### Computed elastic constant C44 and bulk modulus for a set of crystals that contain indium

This section collects the elastic constant C44 and bulk modulus of 10 crystals that contain indium. Every value was obtained from MACE-MPA-0 calculations carried out in MACE.

| crystal | C44 (GPa) | bulk modulus (GPa) |
|---|---|---|
| GaInSb2 (P4/mmm) | 8.7 | 48.2 |
| CaIn (CsCl type) | 30.9 | 30.9 |
| ScAlIn2N4 (R3m) | 93.6 | 189.8 |
| AlInB2N4 (P-4m2) | 112.0 | 221.9 |
| Ga2In2Sb3As (R3m) | 18.1 | 45.6 |
| Al3InSbAs3 (R3m) | 21.7 | 61.8 |
| In2AsP (I-42d) | 36.0 | 61.9 |
| La3InC (Pm-3m) | 29.0 | 51.1 |
| AlGa4InAs6 (P3m1) | 23.3 | 61.2 |
| YSc2In2N5 (R-3m) | 82.3 | 158.5 |

Sorting the crystals by bulk modulus reveals a general tendency for the elastic constant C44 to be higher where the bulk modulus is higher. A counterexample is provided by Al3InSbAs3, whose bulk modulus of 61.8 GPa is higher than the 30.9 GPa of CaIn, while its elastic constant C44 of 21.7 GPa is lower than that of CaIn, which is 30.9 GPa. Of the crystals listed, AlInB2N4 has the highest elastic constant C44 (112.0 GPa), while the lowest elastic constant C44 belongs to GaInSb2 (8.7 GPa).